Computed ionisation energy and band gap for sheets that contain germanium

What we had here were 12 sheets that contain germanium, and for each of them we calculated the ionisation energy and band gap with HSE06@PBE, using GPAW 26.7.0. Before any of this, the crystal structures had been relaxed with PBE.

| crystal | ionisation energy (eV) | band gap (eV) |
|---|---|---|
| GeSnO2 | 5.9 | 3.56 |
| GeAsSe | 6.2 | 2.55 |
| GeSnS4 | 7.1 | 1.74 |
| GeBiSbS4 | 6.3 | 1.54 |
| Ge4TeSe3 | 4.7 | 1.44 |
| Ge2BrN | 5.1 | 1.22 |
| GeBiSbTe3Se | 5.3 | 1.14 |
| InGeBiSe4 | 5.9 | 1.10 |
| Ge2SnSb6Te12 | 5.1 | 1.04 |
| SiGeSn2Se4S4 | 6.5 | 0.99 |
| SiGeSn2Se6S2 | 6.4 | 0.90 |
| GaGeSbSe4 | 5.3 | 0.60 |

Here ionisation energy did not follow band gap in either direction in any clear way. We grouped together the 4 crystals that contain sulfur. Their ionisation energy averaged 6.6 eV, while the other crystals averaged 5.4 eV.